### Films with (001) faces: net spin moment per atom and density of states near the Fermi level

The table below lists the net spin moment per atom and density of states near the Fermi level of 6 films with (001) faces, all calculated with PBEsol in FLEUR MaX-R8.1. Structural relaxation was carried out beforehand with LDA, and the resulting structures were used without further change.

| crystal | crystal structure | film | net moment per atom (μB) | DOS within 0.2 eV of the Fermi level (states/eV per atom) |
|---|---|---|---|---|
| Ni2CuPt2Ir(001) | – | 12 Å, Ir at the surface | 0.192 | 1.445 |
| CoNi2CuPt2(001) | – | 12 Å, Co at the surface | 0.543 | 1.281 |
| MnZnSe2(001) | – | 10 Å, Zn at the surface | 1.074 | 0.387 |
| MnFeSe2(001) | – | 10 Å, Fe at the surface | 1.746 | 1.149 |
| MnSe(001) | – | 10 Å, Mn at the surface | 2.038 | 0.755 |
| GdN(001) | rock salt | 7.3 Å | 3.498 | 0.030 |

The largest net spin moment per atom in the table belongs to GdN(001) (3.498 μB), and the smallest to Ni2CuPt2Ir(001) (0.192 μB). Taken as a whole, the entries with a larger net spin moment per atom show a lower density of states near the Fermi level in most cases. MnFeSe2(001) and MnZnSe2(001) run counter to this tendency. MnFeSe2(001) has the larger net spin moment per atom of the two, 1.746 μB against 1.074 μB, but a higher density of states near the Fermi level, 1.149 states/eV per atom against 0.387 states/eV per atom.